Listed are 12 selenium-doped crystals together with their distance to the site's neighbours, maximum gap near the Fermi level, maximum atomic spin moment and change in volume per atom. The numbers come from calculations with PBE, run in VASP.

```json
[
  {"crystal": "CsCl", "crystal structure": "CsCl type", "defect": "Se-doped, cell of 32 atoms", "mean distance to neighbours (Å)": 3.72, "max. gap near the Fermi level (eV)": 3.73, "max. spin moment of an atom (μB)": 0.5, "change in volume (%)": 1.24},
  {"crystal": "CsRb3ICl3", "crystal structure": "Pm-3m", "defect": "Se-doped, cell of 32 atoms", "mean distance to neighbours (Å)": 3.43, "max. gap near the Fermi level (eV)": 3.62, "max. spin moment of an atom (μB)": 0.5, "change in volume (%)": -1.36},
  {"crystal": "K4NaCl5", "crystal structure": "R-3m", "defect": "Se-doped, cell of 30 atoms", "mean distance to neighbours (Å)": 3.30, "max. gap near the Fermi level (eV)": 3.50, "max. spin moment of an atom (μB)": 0.5, "change in volume (%)": 1.49},
  {"crystal": "Cs2LiCl3", "crystal structure": "Cmcm", "defect": "Se-doped, cell of 24 atoms", "mean distance to neighbours (Å)": 2.56, "max. gap near the Fermi level (eV)": 3.33, "max. spin moment of an atom (μB)": 0.5, "change in volume (%)": 2.04},
  {"crystal": "K4Br3Cl", "crystal structure": "Pm-3m", "defect": "Se-doped, cell of 32 atoms", "mean distance to neighbours (Å)": 3.36, "max. gap near the Fermi level (eV)": 3.20, "max. spin moment of an atom (μB)": 0.5, "change in volume (%)": 0.48},
  {"crystal": "Si3N4", "crystal structure": "P31c", "defect": "Se-doped, cell of 28 atoms", "mean distance to neighbours (Å)": 2.29, "max. gap near the Fermi level (eV)": 2.62, "max. spin moment of an atom (μB)": 0.2, "change in volume (%)": 5.25},
  {"crystal": "Si2N2O", "crystal structure": "Cmc2_1", "defect": "Se-doped, cell of 30 atoms", "mean distance to neighbours (Å)": 2.35, "max. gap near the Fermi level (eV)": 2.52, "max. spin moment of an atom (μB)": 0.2, "change in volume (%)": 3.41},
  {"crystal": "Na4AgCl5", "crystal structure": "Immm", "defect": "Se-doped, cell of 30 atoms", "mean distance to neighbours (Å)": 2.81, "max. gap near the Fermi level (eV)": 2.15, "max. spin moment of an atom (μB)": 0.2, "change in volume (%)": 0.51},
  {"crystal": "Cs2CdPbCl6", "crystal structure": "P4/mmm", "defect": "Se-doped, cell of 40 atoms", "mean distance to neighbours (Å)": 2.79, "max. gap near the Fermi level (eV)": 1.71, "max. spin moment of an atom (μB)": 0.5, "change in volume (%)": 0.95},
  {"crystal": "Si2GeN4", "crystal structure": "P2_1/m", "defect": "Se-doped, cell of 28 atoms", "mean distance to neighbours (Å)": 2.42, "max. gap near the Fermi level (eV)": 1.36, "max. spin moment of an atom (μB)": 0.3, "change in volume (%)": 2.14},
  {"crystal": "Si5GeN8", "crystal structure": "Pm", "defect": "Se-doped, cell of 28 atoms", "mean distance to neighbours (Å)": 2.22, "max. gap near the Fermi level (eV)": 0.98, "max. spin moment of an atom (μB)": 0.1, "change in volume (%)": 6.43},
  {"crystal": "K2PdBr4", "crystal structure": "P4/mmm", "defect": "Se-doped, cell of 28 atoms", "mean distance to neighbours (Å)": 2.37, "max. gap near the Fermi level (eV)": 0.48, "max. spin moment of an atom (μB)": 0.4, "change in volume (%)": 0.17}
]
```

Of all entries, Se-doped Si5GeN8 has the largest change in volume per atom (6.43 %) and Se-doped CsRb3ICl3 has the smallest change in volume per atom (-1.36 %). Crystals with a larger change in volume per atom tend to have a smaller distance to the site's neighbours, though the trend has exceptions.

A case that breaks the pattern is Se-doped K4NaCl5. Its change in volume per atom of 1.49 % is larger than the 0.17 % of Se-doped K2PdBr4, and yet its distance to the site's neighbours, at 3.30 Å, is larger than the 2.37 Å of Se-doped K2PdBr4. A mean change in volume per atom of 4.31 % is found for the 4 crystals that contain silicon, against 0.69 % for the remaining ones.